# Change in volume per atom and maximum gap near the Fermi level for a set of point defects in crystals that contain aluminium

Listed here are 9 point defects in crystals that contain aluminium together with their change in volume per atom and maximum gap near the Fermi level, each obtained from a PBEsol calculation in the unnamed code.

| crystal | crystal structure | defect | change in volume (%) | max. gap near the Fermi level (eV) |
|---|---|---|---|---|
| AlN | wurtzite | Ge-doped, cell of 48 atoms | 3.71 | 2.1 |
| Al2O3 | R-3c | As-doped, cell of 40 atoms | 2.69 | 3.8 |
| Sc2AlGaN4 | I-4 | In-doped, cell of 32 atoms | 2.36 | 2.7 |
| AlSb | zinc blende | Pb-doped, cell of 54 atoms | 1.27 | 0.2 |
| AlCuS2 | I-42d | Ge-doped, cell of 32 atoms | 1.21 | 0.7 |
| AlAs | zinc blende | Sn-doped, cell of 54 atoms | 0.68 | 1.2 |
| AlP | zinc blende | Cl-doped, cell of 54 atoms | 0.16 | 1.5 |
| LaAlO3 | R-3c | Lu-doped, cell of 40 atoms | -0.72 | 4.2 |
| AlGaInSb3 | Cm | Si-doped, cell of 36 atoms | -1.48 | 0.3 |

In this table, the change in volume per atom and the maximum gap near the Fermi level show no clear relation to each other.